# The lattice parameter a, Debye temperature and shear modulus of crystals of the Cu3Au type

Listed below are 18 crystals of the Cu3Au type together with their lattice parameter a, Debye temperature and shear modulus, as calculated in VASP 6.6.1 at the PBEsol level.

```
crystal,a (Å),elastic Debye temperature (K),shear modulus (GPa)
AlPb3,4.7960,107.5,9.1
AlIn3,4.5487,112.5,5.9
LaTl3,4.7929,162.0,24.5
LiIn3,4.4789,169.6,13.3
La3Y,5.1111,184.8,20.4
LiGa3,3.9929,269.0,23.3
Al3Ag,4.0340,292.7,23.4
MgPd3,3.9051,305.1,48.2
Pt3Rh,3.8825,305.9,97.6
Cu3Rh,3.6342,325.3,49.8
MgZr3,4.4208,329.6,44.7
AgIr3,3.8816,335.6,117.6
Ni3Pb,3.7498,345.1,72.3
ScIr3,3.8994,366.9,128.0
ZrPd3,3.9687,382.5,90.1
AlCu3,3.6365,389.4,52.8
CoIr3,3.7486,456.3,212.7
Mn3Pt,3.5918,565.2,194.0
```

The lattice parameter a and the Debye temperature tend to move in opposite directions: a larger lattice parameter a mostly goes with a lower Debye temperature. Compare ZrPd3 with Cu3Rh. The lattice parameter a is 3.9687 Å for ZrPd3 and 3.6342 Å for Cu3Rh, so ZrPd3 has the larger lattice parameter a, but its Debye temperature is higher: 382.5 K against 325.3 K. The lattice parameter a ranges from 3.5918 Å for Mn3Pt up to 5.1111 Å for La3Y.